## Elastic constant C11, Debye temperature, shear modulus and bulk modulus of crystals of two elements

Each row holds one of 10 crystals of two elements, with its elastic constant C11, Debye temperature, shear modulus and bulk modulus as calculated by PBEsol in the unnamed plane-wave code.

```
crystal              C11 (GPa)  elastic Debye temperature (K)  shear modulus (GPa)  bulk modulus (GPa)
ThP (CsCl type)         217.76                            271                 52.0              115.15
AlCu (R-3m)             162.04                            400                 45.6              120.89
Nb5Se4 (I4/m)           183.51                            348                 59.8              127.60
CoGe2 (I4/mcm)          311.08                            428                 79.0              154.74
Nb2P3 (P-6m2)           206.52                            502                 83.5              156.44
ZrFe2 (cubic Laves)     251.72                            420                 74.4              175.03
Ag2Pd7 (P-31m)          281.47                            295                 55.7              182.72
CuPt7 (Fm-3m)           365.01                            288                 89.5              275.22
NbC (rock salt)         716.79                            769                212.9              321.74
VIr3 (Cu3Au type)       585.87                            485                235.8              355.13
```

At 716.79 GPa, the elastic constant C11 of NbC is the highest in the table. AlCu sits at the other end with 162.04 GPa. The data show a tendency for the elastic constant C11 to follow the bulk modulus, so crystals with a higher bulk modulus mostly show a higher elastic constant C11. Compare Nb5Se4 with ThP: Nb5Se4 has a higher bulk modulus (127.60 GPa against 115.15 GPa), and still its elastic constant C11 is lower (183.51 GPa against 217.76 GPa).